Calculated with PBEsol in VASP: minimum direct gap, density and volume per atom of 11 crystals of space group R-3m.

```
crystal   minimum direct gap (eV)  density (g/cm³)  volume per atom (Å³)
Si2Ge3                       0.61            4.221                 21.56
AlAgS2                       2.19            4.289                 19.26
Y3AlN4                       1.07            5.671                 12.80
Mg3Cd2O5                     1.73            5.797                 10.82
CaSnN2                       0.99            4.124                 18.80
Sr3Ta2O8                     4.12            6.173                 15.58
SnCN2                        1.42            4.149                 15.88
SrLi4P2                      1.73            2.425                 17.34
Sc4InN5                      1.33            5.280                 11.47
InAgCl2                      2.07            4.973                 24.51
CaP2C                        0.70            1.802                 26.28
```

Of all entries, CaP2C shows the largest volume per atom (26.28 Å³) and Mg3Cd2O5 the smallest (10.82 Å³). Volume per atom and density tend to move in opposite directions. A larger volume per atom usually comes with a lower density. InAgCl2 and SrLi4P2 go against this. InAgCl2 has the larger volume per atom (24.51 Å³ against 17.34 Å³), yet its density is higher: 4.973 g/cm³ against 2.425 g/cm³. Heavier atoms explain why InAgCl2 outweighs SrLi4P2 per unit volume. The mean atomic mass is 73.4 u for InAgCl2 and 25.3 u for SrLi4P2. With density equal to mean atomic mass over volume per atom, this outweighs the larger volume per atom of InAgCl2. The same break shows for Si2Ge3 against CaSnN2. With the larger volume per atom, 21.56 Å³ against 18.80 Å³, Si2Ge3 still has a density that is higher, 4.221 g/cm³ against 4.124 g/cm³. Mean volume per atom: 14.74 Å³ for the 4 crystals that contain nitrogen, 19.34 Å³ for the others. Compare Sr3Ta2O8 (volume per atom 15.58 Å³, density 6.173 g/cm³) with SnCN2 (volume per atom 15.88 Å³, density 4.149 g/cm³). Close in the first, clearly apart in the second.